## Shear modulus and bulk modulus in a set of crystals that contain zirconium

The table below gives the shear modulus and bulk modulus of 12 crystals that contain zirconium, calculated with PET-OMat-S in UPET.

\begin{tabular}{lrr}
\hline
crystal & shear modulus (GPa) & bulk modulus (GPa) \\
\hline
ZrZn2 (cubic Laves) & 55 & 100.6 \\
ZrVSe4 (P4/mmm) & 9 & 82.3 \\
Y2ZrHf2Ti3 (Fmm2) & 37 & 68.6 \\
Zr3TiAl3Sn (Pm) & 50 & 101.4 \\
Zr4Si7Ge (C2) & 81 & 117.2 \\
ZrSnS4 (P-4m2) & 24 & 37.1 \\
ZrHfNbCN2 (P4/mmm) & 147 & 249.3 \\
Zr3HfNb2C3N3 (Pm) & 149 & 248.4 \\
ZrHfAl3C4 (P-6m2) & 145 & 188.6 \\
Zr3HfMn8 (P3m1) & 34 & 143.1 \\
Zr2MoN3 (P-3m1) & 87 & 250.5 \\
ZrTa2W3C6 (Cm) & 171 & 307.2 \\
\hline
\end{tabular}

The highest bulk modulus in the table belongs to ZrTa2W3C6 (307.2 GPa). The lowest bulk modulus belongs to ZrSnS4 (37.1 GPa). Crystals with a higher bulk modulus tend, on the whole, to have a higher shear modulus as well.

Zr3HfMn8 and ZrZn2 illustrate an exception: the bulk modulus of Zr3HfMn8 (143.1 GPa) is higher than that of ZrZn2 (100.6 GPa), but the shear modulus of Zr3HfMn8 (34 GPa) is lower than that of ZrZn2 (55 GPa). Likewise, Zr2MoN3 has a higher bulk modulus than Zr3HfNb2C3N3 (250.5 GPa and 248.4 GPa respectively), whereas its shear modulus, at 87 GPa, is lower than that of Zr3HfNb2C3N3, at 149 GPa. A mean bulk modulus of 248.4 GPa is found for the 4 crystals that contain carbon, and one of 112.6 GPa for those that do not.